Computed maximum shift of a host atom and outward shift of the neighbours for a set of chromium vacancies

This table collects the calculated maximum shift of a host atom and outward shift of the neighbours of 9 chromium vacancies. UPET 0.3.1 serves for all calculations, which use PET-OMat-S.

| crystal | crystal structure | defect | max. shift of a host atom (Å) | mean outward shift of neighbours (Å) |
|---|---|---|---|---|
| CrAg2O2 | P-3m1 | Cr vacancy, cell of 34 atoms | 0.26 | 0.24 |
| CrAuO2 | R-3m | Cr vacancy, cell of 27 atoms | 0.20 | 0.20 |
| CrGaO3 | R3c | Cr vacancy, cell of 39 atoms | 0.20 | 0.16 |
| MgMnCr4Se8 | F-43m | Cr vacancy, cell of 27 atoms | 0.12 | 0.10 |
| CrMoC2 | P-3m1 | Cr vacancy, cell of 35 atoms | 0.08 | 0.05 |
| CrMo3N4 | P-3m1 | Cr vacancy, cell of 31 atoms | 0.08 | 0.04 |
| Cr4AlCuSe8 | F-43m | Cr vacancy, cell of 27 atoms | 0.18 | 0.02 |
| NbCr2 | cubic Laves | Cr vacancy, cell of 23 atoms | 0.08 | -0.07 |
| K3NaCr2O8 | P-3m1 | Cr vacancy, cell of 27 atoms | 0.64 | -0.33 |

The outward shift of the neighbours ranges from -0.33 Å for the Cr vacancy in K3NaCr2O8 to 0.24 Å for the Cr vacancy in CrAg2O2. Across the table, the maximum shift of a host atom gives no clear indication of the outward shift of the neighbours.